# Change in volume per atom, maximum gap near the Fermi level and distance to the site's neighbours for a set of chlorine-doped crystals

Here we compare 10 chlorine-doped crystals. For each one the table gives the change in volume per atom, maximum gap near the Fermi level and distance to the site's neighbours. The values come from PBE calculations in the unnamed plane-wave code.

| crystal | crystal structure | defect | change in volume (%) | max. gap near the Fermi level (eV) | mean distance to neighbours (Å) |
|---|---|---|---|---|---|
| LuScSi2O7 | C2 | Cl-doped, cell of 33 atoms | 5.203 | 4.47 | 2.1196 |
| Ba2TiSnO6 | Pmm2 | Cl-doped, cell of 40 atoms | 4.059 | 1.27 | 2.4260 |
| MnO | R-3m | Cl-doped, cell of 28 atoms | 3.748 | 0.85 | 2.5235 |
| NbBiO4 | Pnna | Cl-doped, cell of 48 atoms | 4.460 | 2.82 | 2.5696 |
| Zn3SeS2 | P3m1 | Cl-doped, cell of 48 atoms | 1.022 | 1.41 | 2.5824 |
| SrAg4PbO4 | C2 | Cl-doped, cell of 30 atoms | 5.762 | 1.48 | 2.5930 |
| RbCa2AsSe | I-4m2 | Cl-doped, cell of 25 atoms | 0.059 | 0.22 | 2.7379 |
| MgZnSe2 | P3m1 | Cl-doped, cell of 36 atoms | 1.869 | 1.50 | 2.7712 |
| ZrSn3S8 | R-3m | Cl-doped, cell of 48 atoms | 0.760 | 0.62 | 2.8000 |
| NaBiS2 | R-3m | Cl-doped, cell of 28 atoms | 2.061 | 1.41 | 3.0286 |

The change in volume per atom ranges from 0.059 % for Cl-doped RbCa2AsSe to 5.762 % for Cl-doped SrAg4PbO4. Crystals with a larger maximum gap near the Fermi level mostly have a larger change in volume per atom as well. Cl-doped Ba2TiSnO6 has a maximum gap near the Fermi level of 1.27 eV and a change in volume per atom of 4.059 %. Cl-doped MgZnSe2 has a larger maximum gap near the Fermi level, 1.50 eV. Its change in volume per atom, 1.869 %, is nonetheless smaller. This pair goes against the trend.